Computed ionisation energy, band gap and electron affinity for films that contain indium

Using r2SCAN in the unnamed code, we computed the ionisation energy, band gap and electron affinity of 15 films that contain indium. The table summarizes what came out. Before these calculations, all structures had been relaxed with PBE.

```
crystal,crystal structure,film,ionisation energy (eV),band gap (eV),electron affinity (eV)
Al5InN6(10-10),P31m,14.4 Å,6.2,2.9,3.34
AlInO3(11-20),R3m,8.2 Å,6.7,1.9,4.78
GaInAs2(11-20),R3m,4.2 Å,5.4,1.8,3.60
In5AsN4(100),Imm2,3.7 Å,5.4,1.4,3.99
GaIn2Sb2As(010),Cm,4.5 Å,5.1,1.4,3.74
Al3InSb2P2(010),Cm,10.6 Å,5.4,1.1,4.28
InCuSe2(110),I-42d,6.2 Å,5.3,1.0,4.33
GaIn2As2N(100),Imm2,7.8 Å,5.1,1.0,4.16
GaIn4P5(11-20),R3m,6.2 Å,5.5,0.9,4.55
GaIn3As4(11-20),R3m,10.8 Å,5.1,0.9,4.19
GaInSe3(11-20),R3c,3.4 Å,6.3,0.8,5.45
InAs(110),zinc blende,6.5 Å,5.1,0.8,4.36
Ga2InAs3(010),Imm2,18.7 Å,5.1,0.8,4.35
AlIn2As2N(100),Imm2,5.8 Å,4.9,0.3,4.59
In2CO(11-20),R3m,7.4 Å,5.0,0.2,4.78
```

The table shows an inverse tendency between electron affinity and band gap. A larger electron affinity mostly comes with a smaller band gap. AlInO3(11-20) and GaIn3As4(11-20) go against this tendency. The electron affinity of AlInO3(11-20) (4.78 eV) is larger than that of GaIn3As4(11-20) (4.19 eV), yet its band gap (1.9 eV) is larger than the band gap of GaIn3As4(11-20) (0.9 eV). The band gap spans a range from 0.2 eV for In2CO(11-20) up to 2.9 eV for Al5InN6(10-10).